The volume per atom and density of states near the Fermi level given here for 10 crystals of space group I4/mmm were obtained by calculation, using r2SCAN as implemented in VASP. The mean atomic mass in the table is not a result of the calculations. It follows directly from the chemical formula.

\begin{tabular}{lrrr}
\hline
crystal & volume per atom (Å³) & DOS within 0.2 eV of the Fermi level (states/eV per atom) & mean atomic mass (u) \\
\hline
Zn4Ni3Cu & 11.823 & 0.35 & 62.6 \\
Sr2HgH6 & 13.044 & 0.01 & 42.4 \\
Ni2IrSi6 & 13.712 & 0.15 & 53.1 \\
YC2 & 13.927 & 0.24 & 37.6 \\
Pd8Mo & 14.924 & 0.82 & 105.3 \\
Al2Pt & 14.964 & 0.23 & 83.0 \\
LaRh2Ge2 & 18.679 & 0.50 & 98.0 \\
CaIr2As2 & 19.126 & 0.36 & 114.9 \\
YAu2 & 20.874 & 0.35 & 160.9 \\
AlHg2 & 21.513 & 0.37 & 142.7 \\
\hline
\end{tabular}

Of all crystals in the table, AlHg2 has the largest volume per atom (21.513 Å³) and Zn4Ni3Cu the smallest (11.823 Å³). Crystals with a larger volume per atom mostly have a higher mean atomic mass as well, though not in every case. Not every pair follows the trend. YC2, whose volume per atom is larger than that of Zn4Ni3Cu (13.927 Å³ versus 11.823 Å³), has a mean atomic mass of 37.6 u, which is lower than the 62.6 u found for Zn4Ni3Cu.